**Table of minimum direct gap, ionisation energy and electron affinity for films that contain silicon**

We calculated the minimum direct gap, ionisation energy and electron affinity of 11 films that contain silicon with LDA, using SIESTA, and list them in the following table. The geometries come from a prior relaxation with r2SCAN.

| crystal | crystal structure | film | minimum direct gap (eV) | ionisation energy (eV) | electron affinity (eV) |
|---|---|---|---|---|---|
| SiO2(100) | rutile | 6.3 Å | 4.65 | 9.0 | 4.3 |
| SnSiO4(110) | C222_1 | 15.4 Å | 2.74 | 8.5 | 6.0 |
| CaLi2SiO4(100) | I-42m | 7.6 Å | 3.55 | 7.1 | 3.6 |
| ZnSiN2(100) | Pna2_1 | 13.1 Å | 2.23 | 5.6 | 3.4 |
| CuSiAsS(11-20) | R3m | 9.4 Å | 0.63 | 5.4 | 5.0 |
| Zn2SiO4(010) | Pbam | 4.7 Å | 1.96 | 5.2 | 3.3 |
| Si3Sn(001) | Cmcm | 6.0 Å, H-capped | 1.39 | 4.9 | 3.5 |
| NaLiSiH6(110) | F-43m | 7.5 Å | 1.42 | 4.5 | 3.1 |
| SiC(100) | C2/m | 10.0 Å | 1.26 | 4.5 | 3.7 |
| SiGe(10-10) | wurtzite | 16.9 Å, H-capped | 0.64 | 4.4 | 3.7 |
| Si5Sn(010) | Imm2 | 17.8 Å, H-capped | 0.46 | 4.3 | 3.9 |

Values of minimum direct gap range from 0.46 eV for Si5Sn(010) to 4.65 eV for SiO2(100). Crystals with a larger minimum direct gap tend to have a higher ionisation energy as well. The trend does not hold for NaLiSiH6(110) and CuSiAsS(11-20), among others: NaLiSiH6(110) has the larger minimum direct gap of the two (1.42 eV against 0.63 eV) but a lower ionisation energy (4.5 eV against 5.4 eV).